Data: ionisation energy and minimum direct gap of films that contain sulfur

Calculated ionisation energy and minimum direct gap of 6 films that contain sulfur are given below. Method: LDA. Program: GPAW 26.7.0. Structures: relaxed with r2SCAN prior to these calculations.

| crystal | crystal structure | film | ionisation energy (eV) | minimum direct gap (eV) |
|---|---|---|---|---|
| CuSiAsS(11-20) | R3m | 3.8 Å | 5.559 | 1.30 |
| ZnS(110) | zinc blende | 3.9 Å | 6.352 | 2.97 |
| Li3AlGa2Se3S3(010) | Cm | 16.5 Å | 5.638 | 1.25 |
| ZrSO(100) | P4/nmm | 7.2 Å | 6.190 | 1.84 |
| Zn2BeS3(11-20) | P3m1 | 7.3 Å | 6.408 | 2.83 |
| SnPbTeS(100) | Pmmn | 8.7 Å | 4.477 | 0.49 |

The highest ionisation energy belongs to Zn2BeS3(11-20), at 6.408 eV. The lowest belongs to SnPbTeS(100), at 4.477 eV. The table shows a tendency toward a larger minimum direct gap in crystals with a higher ionisation energy. Compare Li3AlGa2Se3S3(010) and CuSiAsS(11-20): ionisation energy 5.638 eV against 5.559 eV, minimum direct gap 1.25 eV against 1.30 eV. Here the higher ionisation energy comes with a minimum direct gap that is smaller.